# Band gap, electron affinity and ionisation energy of single layers

Here you find 13 single layers with their band gap, electron affinity and ionisation energy, all calculated with revPBE using GPAW 26.7.0. The crystal structures come from an earlier relaxation with PBE.

```
crystal        band gap (eV)  electron affinity (eV)  ionisation energy (eV)
GeSnSe2S2              0.316                    5.48                    5.80
GeS                    1.825                    3.22                    5.04
Re2WS6                 0.391                    4.16                    4.55
Sc2Bi2Te2SeS3          0.818                    5.02                    5.84
GeTe                   0.878                    3.28                    4.16
GeO                    2.783                    2.73                    5.51
CrCl3                  1.812                    4.82                    6.63
Mg2GeSe6S              1.518                    4.48                    6.00
ZrPtS4                 0.801                    5.15                    5.95
SnSe2                  0.850                    5.12                    5.97
WMo2S6                 1.622                    4.12                    5.75
FeCl3                  0.556                    6.60                    7.16
GeSe                   1.178                    3.27                    4.45
```

The band gap ranges from 0.316 eV for GeSnSe2S2 up to 2.783 eV for GeO. On the whole, band gap falls as electron affinity rises in this table, though not in every case.

Compare CrCl3 with GeTe: with electron affinity values of 4.82 eV and 3.28 eV, the electron affinity of CrCl3 is larger. Its band gap, however, is larger, at 1.812 eV against 0.878 eV. The same happens with SnSe2 and Re2WS6. Although the electron affinity of SnSe2 is larger than that of Re2WS6 (5.12 eV and 4.16 eV), the band gap of SnSe2 is larger: 0.850 eV compared with 0.391 eV. I find Re2WS6 and WMo2S6 nearly matched in electron affinity (4.16 eV, 4.12 eV), while their band gap values (0.391 eV, 1.622 eV) are clearly different.